We ran r2SCAN+SOC in the unnamed plane-wave code on 8 crystals that contain boron. What came out is the formation energy, volume per atom and density you see in the table. The mean atomic mass isn't a calculated result. It follows straight from the formula.

| crystal | structure | formation energy (eV/atom) | mean atomic mass (u) | volume per atom (Å³) | density (g/cm³) |
|---|---|---|---|---|---|
| SiB4 | R-3m | 0.276 | 14.3 | 9.30 | 2.5 |
| GeB4 | R-3m | 0.335 | 23.2 | 9.70 | 4.0 |
| Ge2BC2 | I4/mmm | 0.953 | 36.0 | 12.26 | 4.9 |
| RuB2 | P6_3/mmc | −0.294 | 40.9 | 8.87 | 7.7 |
| Ga3InBAs5 | R3m | −0.209 | 70.9 | 22.05 | 5.3 |
| Ga3BSb3N | Cm | 0.122 | 74.9 | 21.90 | 5.7 |
| Ga4BSb2As3 | R3m | −0.181 | 75.8 | 23.02 | 5.5 |
| Ga3InBSb5 | R3m | 0.008 | 94.4 | 27.89 | 5.6 |

- Which crystal has the largest volume per atom? That's Ga3InBSb5, at 27.89 Å³. The smallest belongs to RuB2, at 8.87 Å³.
- Put the mean atomic mass next to the volume per atom. Mostly, when one goes up, so does the other.
- But look at RuB2 and GeB4. RuB2 has the higher mean atomic mass, 40.9 u against 23.2 u. Yet its volume per atom is smaller: 8.87 Å³ against 9.70 Å³.
- There are 4 crystals here that contain gallium. On average their volume per atom is 23.71 Å³, against 10.03 Å³ for the remaining ones.